## Crystals of three elements: net spin moment per atom and volume per atom

For each of 10 crystals of three elements the table gives net spin moment per atom and volume per atom from PBE+U calculations run in VASP.

| crystal | structure | net moment per atom (μB) | volume per atom (Å³) |
|---|---|---|---|
| CsNi2F6 | Fd-3m | 0.33 | 15.2 |
| Eu2Al9Ir3 | Cmcm | 0.00 | 17.6 |
| GdMg2Cd5 | Cmcm | 0.00 | 23.6 |
| Eu3Zn3Sb4 | I-43d | 0.00 | 26.5 |
| Gd2Si2O7 | C2/m | 1.27 | 13.8 |
| GdRu4P12 | Im-3 | 0.41 | 15.5 |
| V2Cd2O7 | C2/m | 0.00 | 14.9 |
| Li4V5O12 | P-3 | 0.24 | 10.1 |
| CoAu2O4 | Pnma | 0.43 | 13.8 |
| EuAl4Ni | P2_1/m | 0.00 | 18.2 |

Averaged over the 3 crystals that contain gadolinium, the net spin moment per atom is 0.56 μB, against 0.14 μB for the rest. On the whole, the volume per atom is smaller for crystals whose net spin moment per atom is larger. An exception: GdRu4P12 has a larger net spin moment per atom than V2Cd2O7 (0.41 μB against 0.00 μB), yet its volume per atom is larger (15.5 Å³ against 14.9 Å³).